Crystals that contain yttrium: maximum atomic spin moments

Using VASP 6.6.1, the maximum atomic spin moments were calculated at the LAK level for 12 crystals that contain yttrium, and the values are summarised in the following table. The crystal structures used in these calculations had previously been relaxed with PBEsol. Unlike the other columns, the mean atomic mass is obtained from the formula rather than from the calculations.

```
crystal,structure,max. spin moment of an atom (μB),mean atomic mass (u)
GdYPt2Bi2,R3m,6.8,175.71
GdYPt2Pb2,R3m,6.9,175.12
GdYPt2Sb2,R3m,6.8,146.64
GdYPt2Sn2,R3m,6.9,145.62
DyYN2,P4/mmm,4.7,69.86
GdYN2,P4/mmm,6.7,68.54
YFe2,P6_3/mmc,2.5,66.87
YCo4B,P6/mmm,2.0,55.91
Ce2YScO6,P3m1,1.0,51.01
YMn2Si2,I4/mmm,2.4,50.99
YFeO3,R-3c,4.1,38.55
CaY2CrO6,R-3,2.1,36.59
```

The mean atomic mass and the maximum atomic spin moment broadly increase together across the table. YCo4B and YFeO3 depart from this pattern: with 55.91 u against 38.55 u, YCo4B has the higher mean atomic mass, yet its maximum atomic spin moment of 2.0 μB is smaller than the 4.1 μB found for YFeO3. Averaged over the 5 crystals that contain gadolinium, the maximum atomic spin moment is 6.8 μB. For the other crystals the mean is 2.7 μB.